For 9 crystals that contain ruthenium, the table gives the mean nearest-neighbour distance and density as obtained from PET-MAD-S 1.6 calculations carried out with UPET. The mean atomic mass is simply obtained from the formula, whereas the other values come from the calculations.

| crystal | structure | mean nearest-neighbour distance (Å) | density (g/cm³) | mean atomic mass (u) |
|---|---|---|---|---|
| Sc3RuC4 | Immm | 1.8777 | 5.12 | 35 |
| Ni2RuSi6 | Immm | 2.3466 | 5.26 | 43 |
| Al2NiRu | Heusler | 2.5299 | 7.12 | 53 |
| RuS2 | rutile | 2.3128 | 5.25 | 55 |
| Ni2PtRuSi4 | Pm | 2.3386 | 8.25 | 66 |
| NiCuRu | I4mm | 2.5125 | 10.37 | 74 |
| RhRu5 | P-6m2 | 2.6382 | 12.43 | 101 |
| Ru3W2 | I4/mmm | 2.6414 | 15.24 | 134 |
| TaRu | R-3m | 2.6951 | 14.55 | 141 |

The mean nearest-neighbour distance ranges from 1.8777 Å for Sc3RuC4 to 2.6951 Å for TaRu. The density and the mean nearest-neighbour distance go roughly hand in hand: a higher density usually comes with a larger mean nearest-neighbour distance. Ni2PtRuSi4 and Ni2RuSi6 go against this trend. Ni2PtRuSi4 has the higher density of the two (8.25 g/cm³ against 5.26 g/cm³), yet its mean nearest-neighbour distance, 2.3386 Å, is smaller than that of Ni2RuSi6, 2.3466 Å.